# Computed values of minimum direct gap, volume per atom, density and formation energy for crystals that contain zirconium

In the following table I have gathered the minimum direct gap, volume per atom, density and formation energy of 9 crystals that contain zirconium, which were obtained from r2SCAN calculations carried out in VASP 6.6.1.

```
crystal,structure,minimum direct gap (eV),volume per atom (Å³),density (g/cm³),formation energy (eV/atom)
ZrRuN2,C2/m,0.756,10.7,8.58,-0.975
ZrGeO4,Pmmm,1.628,11.3,5.59,-2.658
Ce3ZrO8,P4/mmm,2.186,12.8,6.93,-3.737
Ca2ZrTiO6,Fm-3m,2.969,12.7,4.14,-3.436
ZrTiPb2O6,R3m,3.158,13.5,7.97,-2.664
ZrHf2SiO8,Pm,3.266,11.4,7.36,-3.490
Zr3Si6Ge3N16,P1,3.297,12.4,4.24,-1.030
BaCaZrHfO6,F-43m,3.982,14.2,6.35,-3.605
BaCaZr2O6,I-42m,4.247,14.0,5.41,-3.599
```

At 4.247 eV, the minimum direct gap of BaCaZr2O6 is the largest in the table, whereas ZrRuN2 has the smallest minimum direct gap, with 0.756 eV. In most cases, the crystals with a larger volume per atom are also the ones whose minimum direct gap is larger, so the two properties tend to rise together. One exception can be seen when comparing Ce3ZrO8 with ZrHf2SiO8. Although Ce3ZrO8 has the larger volume per atom (12.8 Å³ against 11.4 Å³), its minimum direct gap of 2.186 eV is smaller than that of ZrHf2SiO8, which is 3.266 eV. Likewise, when ZrTiPb2O6 is compared with Zr3Si6Ge3N16, the volume per atom is larger for ZrTiPb2O6 (13.5 Å³ rather than 12.4 Å³), and yet its minimum direct gap is smaller (3.158 eV rather than 3.297 eV). A mean minimum direct gap of 3.733 eV is found for the 3 crystals that contain calcium, against 2.382 eV for all the others. ZrGeO4 and ZrHf2SiO8 have nearly the same volume per atom (11.3 Å³ and 11.4 Å³), but their minimum direct gap differs clearly, being 1.628 eV for ZrGeO4 and 3.266 eV for ZrHf2SiO8.